## Computed density of states near the Fermi level and distance to the site's neighbours for point defects in crystals that contain carbon

For 21 point defects in crystals that contain carbon, the density of states near the Fermi level and distance to the site's neighbours were computed with r2SCAN using VASP, and the results are given in the table.

```
crystal     crystal structure                      defect  DOS within 0.4 eV of the Fermi level (states/eV per atom)  mean distance to neighbours (Å)
SrHfB2C2                P-3m1   O-doped, cell of 24 atoms                                                       0.20                             1.99
Al3InC3                 P-6m2                     16.7% N                                                       0.19                             2.04
NbGeC2                   P3m1                      25% Ta                                                       0.29                             2.06
SiC                 rock salt                    12.5% Al                                                       0.18                             2.07
Nb2SnC               P6_3/mmc                       25% N                                                       0.50                             2.17
HfTi2C3                 P-3m1                       25% W                                                       0.19                             2.19
TiNb3Al2C2               P3m1   B-doped, cell of 32 atoms                                                       0.33                             2.20
Ta4W2CN5                   Pm   O-doped, cell of 24 atoms                                                       0.32                             2.21
TiNbC2                   R-3m                     7.14% B                                                       0.29                             2.24
Ta4NbVC4                 C2/m                    12.5% Zr                                                       0.31                             2.25
NbSiC2                 P6_3mc   P-doped, cell of 32 atoms                                                       0.36                             2.27
Zr3NbC4                  R-3m  Hf-doped, cell of 32 atoms                                                       0.20                             2.31
Re2C                 P6_3/mmc                    6.25% Ag                                                       0.34                             2.31
HfWCN                    P3m1   F-doped, cell of 36 atoms                                                       0.32                             2.34
TaNbC                      Cm                     11.1% P                                                       0.38                             2.37
Hf2CN                  P4/mmm   H-doped, cell of 32 atoms                                                       0.22                             2.38
GePb2C                    R3m                       25% N                                                       0.30                             2.42
Hf3Al2WC2                P3m1                    12.5% Si                                                       0.31                             2.42
Si3C                    P-4m2                    16.7% Sb                                                       0.21                             2.50
Si8Ge7C                  Amm2                    7.14% Sb                                                       0.07                             2.55
LaBC                     I4mm  Lu-doped, cell of 24 atoms                                                       0.19                             2.76
```

Of the crystals listed, Nb2SnC with 25% N has the highest density of states near the Fermi level, at 0.50 states/eV per atom, and Si8Ge7C with 7.14% Sb has the lowest, at 0.07 states/eV per atom. The distance to the site's neighbours and the density of states near the Fermi level of these crystals show no evident connection. Although the distance to the site's neighbours of Nb2SnC with 25% N (2.17 Å) is close to that of HfTi2C3 with 25% W (2.19 Å), the two crystals differ markedly in density of states near the Fermi level, with 0.50 states/eV per atom and 0.19 states/eV per atom. Averaged over the 8 crystals that contain niobium, the density of states near the Fermi level is 0.33 states/eV per atom. The remaining crystals give a mean of 0.23 states/eV per atom.